Films that contain oxygen: electron affinity, ionisation energy and minimum direct gap

Using r2SCAN in VASP 6.6.1, electron affinity, ionisation energy and minimum direct gap were calculated for 11 films that contain oxygen, and the table gives the results. The crystal structures were relaxed beforehand with another method, PBEsol.

| crystal | crystal structure | film | electron affinity (eV) | ionisation energy (eV) | minimum direct gap (eV) |
|---|---|---|---|---|---|
| Sc2O3(0001) | R-3c | 9.4 Å | 3.8 | 8.456 | 4.71 |
| LiAlO2(001) | P4_12_12 | 9.4 Å | 2.1 | 6.620 | 4.49 |
| BaSeO3(100) | P2_1/m | 8.9 Å | 0.8 | 5.205 | 4.40 |
| HfO2(001) | – | 10 Å, O at the surface | 2.0 | 6.119 | 4.26 |
| Sc2BiBrO4(101) | P4/mmm | 10.8 Å | 2.7 | 5.737 | 3.04 |
| AlBiO3(11-20) | R3c | 10.7 Å | 3.6 | 6.101 | 2.63 |
| TaNbO5(010) | P2_1/m | 9.6 Å | 4.0 | 6.448 | 2.48 |
| MgGaInO4(11-20) | R3m | 6.7 Å | 4.0 | 6.349 | 2.36 |
| TaAgO3(11-20) | R-3c | 8.2 Å | 3.8 | 5.951 | 2.19 |
| ZrGeSO3(001) | – | 10 Å, S at the surface | 4.8 | 6.282 | 1.95 |
| GeSnO4(010) | Cmmm | 13.1 Å | 6.4 | 7.776 | 1.49 |

As a rule, a larger electron affinity goes with a smaller minimum direct gap in this table. Sc2O3(0001) runs against this: its electron affinity is larger than that of HfO2(001) (3.8 eV against 2.0 eV), yet its minimum direct gap, 4.71 eV, is larger than the 4.26 eV of HfO2(001). Sc2O3(0001) shows the largest minimum direct gap here (4.71 eV), GeSnO4(010) the smallest (1.49 eV).